# On the volume per atom and density of crystals of space group P6/mmm that contain nitrogen

Here we turn to 14 crystals of space group P6/mmm that contain nitrogen. Their volume per atom and density, as listed in the table, come from calculations with PBE performed in VASP. Unlike the other columns, the mean atomic mass requires no calculation, since it is fixed by the formula.

| crystal | volume per atom (Å³) | density (g/cm³) | mean atomic mass (u) |
|---|---|---|---|
| Na3N2 | 20.02 | 1.6 | 19.4 |
| Si5N | 15.25 | 2.8 | 25.7 |
| NbAl2N3 | 10.38 | 5.0 | 31.5 |
| Mg3SnN2 | 14.30 | 4.3 | 36.6 |
| ScGa3N2 | 13.46 | 5.8 | 47.0 |
| Nb3BN2 | 13.17 | 6.7 | 52.9 |
| ZnSnN2 | 19.23 | 4.6 | 53.0 |
| Ge2N | 15.10 | 5.8 | 53.1 |
| ZnSn2N3 | 14.62 | 6.5 | 57.5 |
| Ge4N | 20.12 | 5.0 | 60.9 |
| Rh2N | 12.89 | 9.4 | 73.3 |
| LiPr3N2 | 22.64 | 5.6 | 76.3 |
| AuW2N3 | 14.32 | 11.7 | 101.1 |
| Ta3WN2 | 15.47 | 13.5 | 125.8 |

No crystal in the table exceeds Ta3WN2 in density (13.5 g/cm³), and none falls below Na3N2 (1.6 g/cm³). A higher density generally goes along with a higher mean atomic mass in this table. The tendency is not without exceptions. Thus Nb3BN2 has a higher density than Ge4N (6.7 g/cm³ against 5.0 g/cm³), yet its mean atomic mass is lower: 52.9 u compared with 60.9 u. Ge4N is the less dense of the two, even though its atoms are heavier than those of Nb3BN2. The cause lies in the space they occupy: the volume per atom is 20.12 Å³ for Ge4N, against 13.17 Å³ for Nb3BN2. Since density is mean atomic mass over volume per atom, the extra room more than offsets the extra mass.